Calculated shear modulus, Debye temperature and maximum zone-centre phonon frequency without LO shift of crystals of space group Pm

For 12 crystals of space group Pm we calculated the shear modulus, Debye temperature and maximum zone-centre phonon frequency without LO shift with PET-OMat-S, running UPET, and the results are summarised below.

```json
[
  {"crystal": "ScAlB2N4", "shear modulus (GPa)": 58.04, "elastic Debye temperature (K)": 669, "max. phonon at Γ, no LO shift (cm⁻¹)": 1180},
  {"crystal": "Nb3Ir3Si2GeSn", "shear modulus (GPa)": 33.97, "elastic Debye temperature (K)": 234, "max. phonon at Γ, no LO shift (cm⁻¹)": 450},
  {"crystal": "MgHg3S4", "shear modulus (GPa)": 16.88, "elastic Debye temperature (K)": 189, "max. phonon at Γ, no LO shift (cm⁻¹)": 318},
  {"crystal": "AlGa2BiP4", "shear modulus (GPa)": 21.53, "elastic Debye temperature (K)": 256, "max. phonon at Γ, no LO shift (cm⁻¹)": 412},
  {"crystal": "Ni3PdGe4", "shear modulus (GPa)": 48.36, "elastic Debye temperature (K)": 332, "max. phonon at Γ, no LO shift (cm⁻¹)": 263},
  {"crystal": "Al2BAsN4", "shear modulus (GPa)": 60.46, "elastic Debye temperature (K)": 597, "max. phonon at Γ, no LO shift (cm⁻¹)": 1004},
  {"crystal": "Fe3Ni5PdPt3", "shear modulus (GPa)": 82.18, "elastic Debye temperature (K)": 364, "max. phonon at Γ, no LO shift (cm⁻¹)": 243},
  {"crystal": "Hf2NiPtSi4", "shear modulus (GPa)": 52.26, "elastic Debye temperature (K)": 310, "max. phonon at Γ, no LO shift (cm⁻¹)": 375},
  {"crystal": "Ni2PdRuGe4", "shear modulus (GPa)": 45.35, "elastic Debye temperature (K)": 313, "max. phonon at Γ, no LO shift (cm⁻¹)": 278},
  {"crystal": "HfCo2NiSi4", "shear modulus (GPa)": 54.61, "elastic Debye temperature (K)": 386, "max. phonon at Γ, no LO shift (cm⁻¹)": 482},
  {"crystal": "Ni3IrSi4", "shear modulus (GPa)": 74.07, "elastic Debye temperature (K)": 439, "max. phonon at Γ, no LO shift (cm⁻¹)": 422},
  {"crystal": "TaNi6Ir2Si3", "shear modulus (GPa)": 56.28, "elastic Debye temperature (K)": 325, "max. phonon at Γ, no LO shift (cm⁻¹)": 403}
]
```

The highest shear modulus belongs to Fe3Ni5PdPt3 (82.18 GPa), the lowest shear modulus to MgHg3S4 (16.88 GPa). Crystals with a higher Debye temperature tend to have a higher shear modulus as well. The tendency does not hold for ScAlB2N4 against Fe3Ni5PdPt3: the Debye temperature is higher for ScAlB2N4 (669 K against 364 K), whereas its shear modulus is lower (58.04 GPa against 82.18 GPa). Of the crystals listed, 7 contain nickel. Their mean shear modulus is 59.02 GPa, compared with 38.18 GPa for the rest.